**Table of maximum atomic spin moment and gap between filled and empty levels for tin-doped crystals**

For 10 tin-doped crystals, I calculated the maximum atomic spin moment and gap between filled and empty levels with r2SCAN+rVV10 in the unnamed plane-wave code. The results are in the table below.

\begin{tabular}{lrrrr}
\hline
crystal & crystal structure & defect & max. spin moment of an atom (μB) & gap between filled and empty levels (eV) \\
\hline
CrCuS2 & R3m & Sn-doped, cell of 28 atoms & 2.71 & 0.0 \\
AlBO3 & R-3c & Sn-doped, cell of 40 atoms & 0.21 & 0.6 \\
ScNbO4 & P2/c & Sn-doped, cell of 48 atoms & 0.26 & 0.0 \\
Zn2AlCuTe4 & I-42m & Sn-doped, cell of 40 atoms & 0.13 & 0.2 \\
ScAlBi2O6 & R3 & Sn-doped, cell of 30 atoms & 0.16 & 0.3 \\
Y2O3 & C2/m & Sn-doped, cell of 30 atoms & 0.17 & 0.6 \\
NbGaO4 & C2/m & Sn-doped, cell of 36 atoms & 0.21 & 0.4 \\
K2Al2Sb2O7 & P-3m1 & Sn-doped, cell of 26 atoms & 0.10 & 1.1 \\
SrCaSb & I4/mmm & Sn-doped, cell of 30 atoms & 0.03 & 0.0 \\
SrAlGaS4 & P4/nbm & Sn-doped, cell of 28 atoms & 0.18 & 0.4 \\
\hline
\end{tabular}

There is no evident connection between the gap between filled and empty levels and the maximum atomic spin moment among these crystals. In the table, Sn-doped CrCuS2 has the largest maximum atomic spin moment and Sn-doped SrCaSb the smallest maximum atomic spin moment, with values of 2.71 μB and 0.03 μB respectively.